For 8 crystals of space group P3m1 that contain sulfur, the table gives density, formation energy and lattice parameter a as calculated with PBE+D3(BJ) in VASP.

| crystal | density (g/cm³) | formation energy (eV/atom) | a (Å) |
|---|---|---|---|
| In8Te4Se3S | 5.5 | -0.3611 | 4.1736 |
| Sn3TeSeS4 | 5.2 | -0.3944 | 3.7517 |
| GeSn3SeS7 | 4.6 | -0.4449 | 3.6270 |
| ZrPt3Se4S4 | 7.9 | -0.6799 | 3.6598 |
| VMo3Se4S4 | 5.9 | -0.8368 | 3.2117 |
| TaNbSe3S | 7.4 | -0.9131 | 3.3948 |
| Ti3ReSe3S5 | 5.3 | -0.9387 | 3.3283 |
| Hf2TaSe3S3 | 7.4 | -1.3050 | 3.5667 |

In8Te4Se3S shows the largest lattice parameter a here (4.1736 Å), VMo3Se4S4 the smallest (3.2117 Å). A tendency is clear: where the lattice parameter a is larger, the formation energy is mostly higher too. Compare Hf2TaSe3S3 with VMo3Se4S4: Hf2TaSe3S3 has the larger lattice parameter a, 3.5667 Å against 3.2117 Å, and still its formation energy (-1.3050 eV/atom) is lower than that of VMo3Se4S4 (-0.8368 eV/atom).